**Density, formation energy and lattice parameter a of crystals of space group R32 that contain ruthenium**

Below are calculated values of the density, formation energy and lattice parameter a for 7 crystals of space group R32 that contain ruthenium. The method throughout was PBE, run in GPAW 26.7.0. Unlike the other columns, the mean atomic mass is not a computed quantity but follows from the formula.

| crystal | density (g/cm³) | mean atomic mass (u) | formation energy (eV/atom) | a (Å) |
|---|---|---|---|---|
| IrRu5 | 13.958 | 116 | -0.0355 | 4.719 |
| PtRu5 | 13.845 | 117 | 0.0139 | 4.732 |
| Ru11W | 12.878 | 108 | -0.0122 | 4.729 |
| TaRu11 | 12.700 | 108 | -0.0435 | 4.745 |
| Ru11Mo | 12.040 | 101 | -0.0138 | 4.725 |
| NbRu11 | 11.859 | 100 | -0.0331 | 4.742 |
| CaHfRu2O6 | 7.639 | 52 | -1.8270 | 5.663 |

Taken across the table, the crystals with the larger lattice parameter a mostly show the lower density. It does not hold for PtRu5 against Ru11Mo: lattice parameter a 4.732 Å against 4.725 Å, but density 13.845 g/cm³ against 12.040 g/cm³, so the density of PtRu5 is higher.